Calculated density and volume per atom of crystals that contain arsenic

The table lists the density and volume per atom of 16 crystals that contain arsenic. All values were calculated with PBE+D3(BJ) in GPAW 26.7.0.

```
crystal            density (g/cm³)  volume per atom (Å³)
ReAsF (P-6m2)                10.57                 14.66
CdSiAs2 (I-42d)               5.07                 23.77
AlBAs2 (P-3m1)                4.47                 17.44
AlGa2Sb2As (P3m1)             5.02                 26.74
BaGeAs2 (P3m1)                4.52                 33.04
Bi4AsTeSe3Br (Cm)             7.62                 29.54
GaIn2As2P (P3m1)              5.17                 25.72
GePbAs2 (P3m1)                6.00                 29.74
TaAsBr (P-3m1)                9.19                 20.23
In3Sb2As (Imm2)               5.66                 32.43
InAs (wurtzite)               5.54                 28.41
MgCdAsCl (P-6m2)              4.10                 25.02
AlB3As4 (Imm2)                3.87                 19.28
SbAsTe2Se (Cm)                6.45                 27.33
AsPSe3 (C2/m)                 5.25                 21.67
AsPTeSe2 (Cm)                 5.62                 23.15
```

Here, knowing the volume per atom says little about the density. Density is the mean atomic mass divided by the volume per atom. With mass in u and volume in Å³, multiplying by 1.6605 gives g/cm³.